# Table of mean nearest-neighbour distance and formation energy for crystals that contain cadmium

Calculations with r2SCAN+rVV10, performed in VASP, provide the mean nearest-neighbour distance and formation energy of the 10 crystals that contain cadmium shown below.

| crystal | structure | mean nearest-neighbour distance (Å) | formation energy (eV/atom) |
|---|---|---|---|
| CdGeSe | P3m1 | 2.771 | -0.049 |
| CdSnTe2 | P4mm | 2.935 | -0.067 |
| CdGeSe2 | P-6m2 | 2.598 | -0.164 |
| ZnCd3Te4 | P-43m | 2.718 | -0.510 |
| LiCdAs | half-Heusler | 2.711 | -0.569 |
| CdPbS2 | Cm | 2.681 | -0.581 |
| CdHgBr4 | P-4m2 | 2.636 | -0.923 |
| MgZn2CdSeS3 | Cm | 2.394 | -1.064 |
| CdPbO2 | P4/nmm | 2.258 | -1.149 |
| MgCdCu2O4 | P4mm | 1.987 | -1.159 |

Among these crystals, CdGeSe shows the highest formation energy (-0.049 eV/atom), while MgCdCu2O4 shows the lowest (-1.159 eV/atom). In most cases, a crystal with a larger mean nearest-neighbour distance than another also has the higher formation energy of the two. Against this tendency, the formation energy of LiCdAs is lower than that of CdGeSe2, -0.569 eV/atom as opposed to -0.164 eV/atom, even though LiCdAs has the larger mean nearest-neighbour distance of the two (2.711 Å as opposed to 2.598 Å).